## Minimum optical phonon frequency, Fermi velocity and mean nearest-neighbour distance across a set of crystals that contain tin

For 8 crystals that contain tin I calculated the minimum optical phonon frequency, Fermi velocity and mean nearest-neighbour distance with LDA, using GPAW. The results are in the table.

```
crystal,min. optical phonon at Γ (cm⁻¹),mean Fermi velocity (×10⁵ m/s),mean nearest-neighbour distance (Å)
Ag2Sn (antifluorite),99.44,11.76,2.736
CaSn (Cmcm),55.94,4.08,3.019
Li2AgSn (F-43m),133.01,10.46,2.768
ScPd2Sn (Heusler),80.26,4.88,2.784
Cd2AgSn (F-43m),58.39,10.49,2.985
YPt2Sn (Heusler),41.25,7.28,2.887
LaSn3 (Cu3Au type),59.10,6.29,3.314
RhSn (NiAs type),148.16,7.79,2.644
```

Crystals with a higher minimum optical phonon frequency mostly had a smaller mean nearest-neighbour distance. LaSn3 and YPt2Sn did not fit this. The minimum optical phonon frequency of LaSn3 was higher (59.10 cm⁻¹ against 41.25 cm⁻¹), but its mean nearest-neighbour distance was larger, 3.314 Å against 2.887 Å. The minimum optical phonon frequency ranged from 41.25 cm⁻¹ for YPt2Sn up to 148.16 cm⁻¹ for RhSn.